# Calculated formation energy and volume per atom across crystals that contain nickel

For 8 crystals that contain nickel, the formation energy and volume per atom listed here were calculated with PBE, using VASP. Unlike the other columns, the mean atomic mass comes from the formula, not from the calculations.

| crystal | structure | formation energy (eV/atom) | volume per atom (Å³) | mean atomic mass (u) |
|---|---|---|---|---|
| NiIrSi2 | Pmc2_1 | −0.601 | 13.40 | 77 |
| Dy3Ni7Ge4 | Pnnm | −0.579 | 15.47 | 85 |
| TmAl4Ni | Cmcm | −0.535 | 17.00 | 56 |
| ScNi4Ge2 | P4_2/mnm | −0.497 | 13.51 | 61 |
| Tm4Ni2C5 | Pmm2 | −0.407 | 13.61 | 78 |
| Nd3Ni13C2 | P6/mmm | −0.229 | 13.12 | 68 |
| Ni2CuSn | Amm2 | −0.121 | 13.46 | 75 |
| NiPd2Bi | Pmma | −0.070 | 16.71 | 120 |

With 17.00 Å³, TmAl4Ni has the largest volume per atom in the table, and Nd3Ni13C2 has the smallest, at 13.12 Å³. Judging from this table, the volume per atom says little about the mean atomic mass.

With PBE, calculated volumes usually come out slightly larger than measured, so the densities are slightly too low.